Data set of band gap and ionisation energy for sheets that contain bismuth

Each row of the table is one of 11 sheets that contain bismuth, and the columns give the band gap and ionisation energy. All values come from calculations with HSE06@PBE, run in GPAW 26.7.0. The geometries were not relaxed with the method used for the values here, but with PBE.

| crystal | band gap (eV) | ionisation energy (eV) |
|---|---|---|
| GeBiSbTe3Se | 1.1 | 5.305 |
| Bi2S2O | 1.3 | 5.397 |
| Bi5SbTe9 | 1.3 | 5.603 |
| SrBi2O4 | 4.1 | 5.848 |
| InGeBiSe4 | 1.1 | 5.944 |
| Bi5SbSe9 | 1.3 | 6.160 |
| Bi4Se3S3 | 1.9 | 6.192 |
| Bi5SbS9 | 1.5 | 6.571 |
| InBiS3 | 2.5 | 7.064 |
| YBiI6 | 3.9 | 7.141 |
| LaBiI6 | 4.3 | 7.264 |

There is a tendency, with some exceptions, for the ionisation energy to be higher in crystals where the band gap is larger. Not every pair follows the trend. SrBi2O4, whose band gap is larger than that of Bi5SbS9 (4.1 eV versus 1.5 eV), has an ionisation energy of 5.848 eV, which is lower than the 6.571 eV found for Bi5SbS9. The mean band gap is 1.3 eV for the 4 crystals that contain antimony and 2.7 eV for all the others.